For 14 crystals that contain strontium, we calculated the densities of states near the Fermi level with SCAN in VASP, and the results are collected in the table below. Prior to these calculations, all structures were relaxed with PBEsol. Unlike the other columns, the mean atomic mass is obtained from the formula rather than from the calculations.

| crystal | mean atomic mass (u) | DOS within 0.2 eV of the Fermi level (states/eV per atom) |
|---|---|---|
| SrAg4BiP (R3m) | 108.44 | 0.18 |
| Sr2TiNbO6 (P4/mmm) | 41.20 | 0.21 |
| SrZn2As2 (P4/nmm) | 73.64 | 0.24 |
| SrAg2As2 (P4/nmm) | 90.64 | 0.28 |
| Sr2ReWO6 (Fm-3m) | 64.13 | 0.32 |
| Sr2MoO4 (I4/mmm) | 47.88 | 0.33 |
| Sr2IrS2O2 (I4/mmm) | 66.23 | 0.44 |
| Sr2HgOsO6 (Fm-3m) | 66.21 | 0.44 |
| SrPd2As2 (P4/nmm) | 90.06 | 0.47 |
| BaSrRu2O6 (Amm2) | 52.31 | 0.57 |
| Sr2TiRuO6 (I4/m) | 42.02 | 0.58 |
| SrZn2 (cubic Laves) | 72.79 | 0.62 |
| SrMnPb2 (P4/nmm) | 139.24 | 0.66 |
| SrIr2 (cubic Laves) | 157.35 | 1.02 |

For these crystals, knowing the density of states near the Fermi level gives little indication of the mean atomic mass. Among the crystals listed, the highest density of states near the Fermi level is found for SrIr2, at 1.02 states/eV per atom, while SrAg4BiP has the lowest, at 0.18 states/eV per atom.